Calculated values of ionisation energy, mean nearest-neighbour distance, electron affinity and surface energy are tabulated for 12 films with (100) faces. The method is r2SCAN and the unnamed program.

| crystal | crystal structure | film | ionisation energy (eV) | mean nearest-neighbour distance (Å) | electron affinity (eV) | surface energy (J/m²) |
|---|---|---|---|---|---|---|
| V2O5(100) | Pmmn | 3.5 Å | 8.030 | 1.67 | 5.2 | 0.463 |
| TiO2(100) | P2_1/c | 4.7 Å | 7.972 | 1.83 | 5.2 | 1.156 |
| CdSO4(100) | Pmn2_1 | 6.5 Å | 7.946 | 1.60 | 4.3 | 0.473 |
| ZrO2(100) | P2_1/c | 10.1 Å | 7.552 | 2.04 | 3.5 | 1.715 |
| ZnGeO3(100) | Pnma | 7.6 Å | 6.901 | 1.86 | 4.8 | 1.221 |
| SrAlGaSe4(100) | P4/nbm | 11.5 Å | 6.288 | 2.52 | 3.7 | 0.263 |
| Zn4CdTeSe4(100) | Imm2 | 8.2 Å | 5.684 | 2.45 | 3.7 | 0.342 |
| Al2Ga3Sb4As(100) | Imm2 | 8.6 Å | 4.915 | 2.59 | 4.2 | 0.598 |
| Sn2Te5(100) | C2/m | 5.8 Å | 4.829 | 2.83 | 3.6 | 0.088 |
| Sr5TeSe4(100) | I4/m | 19.9 Å | 4.605 | 3.08 | 2.2 | 0.549 |
| Si2GeSnC2(100) | I-4m2 | 3.5 Å | 4.080 | 1.95 | 3.6 | 0.905 |
| Sr2MgSb2(100) | Cmc2_1 | 9.5 Å | 3.770 | 2.99 | 2.9 | 0.803 |

The extremes of mean nearest-neighbour distance are Sr5TeSe4(100) with 3.08 Å and CdSO4(100) with 1.60 Å. There is a general tendency for the ionisation energy to decrease as the mean nearest-neighbour distance increases. The tendency does not hold for SrAlGaSe4(100) and Si2GeSnC2(100). Although SrAlGaSe4(100) has the larger mean nearest-neighbour distance of the two (2.52 Å, 1.95 Å), its ionisation energy of 6.288 eV is higher than the 4.080 eV of Si2GeSnC2(100).